Below are 6 crystals of the CdI2 type with their mean nearest-neighbour distance, lattice parameter c and bulk modulus, each calculated with rVV10 using VASP.

| crystal | mean nearest-neighbour distance (Å) | c (Å) | bulk modulus (GPa) |
|---|---|---|---|
| SnSe2 | 2.7899 | 6.05 | 35 |
| PtSe2 | 2.5776 | 5.16 | 54 |
| SnCl2 | 2.8980 | 5.61 | 20 |
| MoSe2 | 2.5926 | 6.57 | 48 |
| CdI2 | 3.0511 | 6.82 | 21 |
| ZrTe2 | 2.9421 | 6.75 | 30 |

In this table, CdI2 has the largest mean nearest-neighbour distance, at 3.0511 Å, and PtSe2 the smallest, at 2.5776 Å. Crystals with a higher bulk modulus mostly have a smaller mean nearest-neighbour distance, though the trend is not strict. One exception is CdI2, with a bulk modulus of 21 GPa and a mean nearest-neighbour distance of 3.0511 Å, compared with SnCl2, with a bulk modulus of 20 GPa and a mean nearest-neighbour distance of 2.8980 Å. Its bulk modulus is higher, but its mean nearest-neighbour distance is larger.